Density, formation energy, minimum optical phonon frequency and maximum zone-centre phonon frequency without LO shift of crystals that contain vanadium

The table covers 8 crystals that contain vanadium. Each row gives density, formation energy, minimum optical phonon frequency and maximum zone-centre phonon frequency without LO shift as calculated with PBEsol, using VASP 6.6.1.

| crystal | structure | density (g/cm³) | formation energy (eV/atom) | min. optical phonon at Γ (cm⁻¹) | max. phonon at Γ, no LO shift (cm⁻¹) |
|---|---|---|---|---|---|
| Cs2SrV4O12 | P4/mmm | 3.6 | −2.560 | 28 | 989.45 |
| CsVBr3 | P6_3/mmc | 4.6 | −1.370 | 32 | 290.61 |
| ScVAlAs | Pmn2_1 | 5.0 | −0.481 | 100 | 384.66 |
| VInO4 | I4_1/a | 5.8 | −2.076 | 128 | 811.67 |
| V3Cu | Pm-3n | 7.1 | 0.048 | 145 | 295.91 |
| VInFe2 | Heusler | 9.0 | 0.031 | 175 | 269.18 |
| ZrV3C4 | Pm-3m | 6.2 | −0.445 | 176 | 803.61 |
| VMoN2 | Pmm2 | 7.9 | −0.994 | 236 | 643.30 |

On the whole, the formation energy rises with the density: where the density is higher, the formation energy tends to be higher too. Compare VMoN2 with ZrV3C4. The density is 7.9 g/cm³ for VMoN2 and 6.2 g/cm³ for ZrV3C4. The formation energy is −0.994 eV/atom and −0.445 eV/atom. So VMoN2 has the higher density and yet the lower formation energy.